**Calculated mean nearest-neighbour distance and Poisson's ratio of crystals that contain titanium**

The table lists the mean nearest-neighbour distance and Poisson's ratio of 16 crystals that contain titanium, as calculated with PET-OMat-S in UPET 0.3.1.

```
crystal       structure  mean nearest-neighbour distance (Å)  Poisson's ratio
TiVSi4             F222                                2.503             0.20
Hf2TiVN4           Cmmm                                2.190             0.27
TiNbCo4            Pmma                                2.481             0.27
HfTi2CrN4          Cmmm                                2.126             0.27
Zr2TiN3            Immm                                2.219             0.27
TiTaNbCo9          P4mm                                2.543             0.28
TiMoHN              R3m                                2.095             0.29
TiZn          CsCl type                                2.725             0.30
TiWO5              Pmm2                                1.864             0.31
TiNbSi2            Pmmm                                2.602             0.31
TiPdSi     half-Heusler                                2.543             0.32
Ti2MoN3            Immm                                2.109             0.32
TiNiWMo           F-43m                                2.674             0.36
TiV3Mn8           P-4m2                                2.451             0.36
Ti2NiMo          P4/mmm                                2.673             0.38
Ti3Ta5C4           P3m1                                2.294             0.44
```

The mean nearest-neighbour distance ranges from 1.864 Å for TiWO5 to 2.725 Å for TiZn. There is no clear tendency linking the Poisson's ratio to the mean nearest-neighbour distance here.